### Crystals of space group C2: band gaps

For 15 crystals of space group C2, the band gaps were calculated with G0W0@PBE in VASP 6.6.1. The values are given below. Relaxation of the structures had been done with r2SCAN in advance. The mean atomic mass is not a calculated result. It follows from the formula.

```
crystal     mean atomic mass (u)  band gap (eV)
Sn4Se7S                     88.3          2.264
ScIn3Bi2N6                  74.3          0.548
Zr2TeS3                     67.7          2.409
Y2ScIn3N6                   54.3          1.829
ZnGe2SnO7                   40.1          4.212
Si11Sn                      35.6          0.988
Ti2SnO6                     34.5          5.653
YInSi2O7                    33.8          5.870
Si11Ge                      31.8          1.075
Si2GeSnO8                   31.3          6.275
SiGe3O8                     31.2          6.734
YScSi2O7                    27.5          7.567
TiSi2O6                     22.2          7.204
B3AsO6                      20.3          7.023
Si2CO6                      18.2          9.331
```

A higher mean atomic mass tends to go with a smaller band gap, though not in every case. ZnGe2SnO7 and Si11Ge run against this. ZnGe2SnO7 has the higher mean atomic mass (40.1 u against 31.8 u), but its band gap, 4.212 eV, is larger than the 1.075 eV of Si11Ge. Sn4Se7S and Si11Sn likewise depart from the tendency. The mean atomic mass of Sn4Se7S is higher (88.3 u against 35.6 u), but its band gap, at 2.264 eV, is larger than the 0.988 eV of Si11Sn. Si2CO6 has the largest band gap (9.331 eV) and ScIn3Bi2N6 the smallest band gap (0.548 eV). The 9 crystals that contain oxygen have a mean band gap of 6.652 eV, the others one of 1.519 eV.